## Mean nearest-neighbour distance and net spin moment per atom of films that contain nickel

In this exercise we look at 7 films that contain nickel. Their mean nearest-neighbour distance and net spin moment per atom were calculated with PBE, using VASP, and are listed in the table.

```
crystal       crystal structure    film  mean nearest-neighbour distance (Å)  net moment per atom (μB)
Fe4Ni3(110)                C2/m   7.9 Å                                2.381                       1.8
NiMoSi(110)        half-Heusler   7.9 Å                                2.384                       0.2
FeCoNi(001)                P2/m  12.2 Å                                2.438                       1.7
Fe2NiRu(110)             P4/mmm   6.3 Å                                2.473                       1.8
MnNi(110)                P4/mmm   6.2 Å                                2.479                       2.2
MnNi2Sn(110)            Heusler   8.6 Å                                2.543                       1.1
NiPt(11-20)                R-3m   8.1 Å                                2.553                       0.6
```

Looking at the net spin moment per atom column, the largest value belongs to MnNi(110) (2.2 μB) and the smallest to NiMoSi(110) (0.2 μB). No clear connection between net spin moment per atom and mean nearest-neighbour distance appears among the crystals listed. For the 3 crystals that contain iron, the net spin moment per atom averages 1.8 μB. The other crystals average 1.0 μB.